# Calculated volume per atom, net spin moment per atom and formation energy for crystals of space group Cmmm that contain oxygen

I calculated the volume per atom, net spin moment per atom and formation energy for 8 crystals of space group Cmmm that contain oxygen with PBE, using the unnamed code, and put the results in the table below.

| crystal | volume per atom (Å³) | net moment per atom (μB) | formation energy (eV/atom) |
|---|---|---|---|
| Cr2SO9 | 11.9 | 0.027 | -0.8945 |
| SrCa2Ni3O6 | 12.1 | 0.105 | -1.7878 |
| TaRuO4 | 11.5 | 0.159 | -1.8829 |
| TiVO4 | 10.4 | 0.167 | -2.6491 |
| TiRuO4 | 10.8 | 0.225 | -1.9379 |
| Ba3Ru2SnO9 | 13.7 | 0.281 | -1.8652 |
| V3WO8 | 10.5 | 0.413 | -2.2773 |
| NbCrO4 | 11.0 | 0.500 | -2.3348 |

Of all the crystals listed, NbCrO4 has the largest net spin moment per atom and Cr2SO9 the smallest net spin moment per atom: 0.500 μB and 0.027 μB, respectively. There is a general tendency for the net spin moment per atom to be smaller where the formation energy is higher, with some exceptions. One exception is Ba3Ru2SnO9 compared with TiVO4: the formation energy of Ba3Ru2SnO9 is higher (-1.8652 eV/atom against -2.6491 eV/atom), but its net spin moment per atom is larger, at 0.281 μB against 0.167 μB.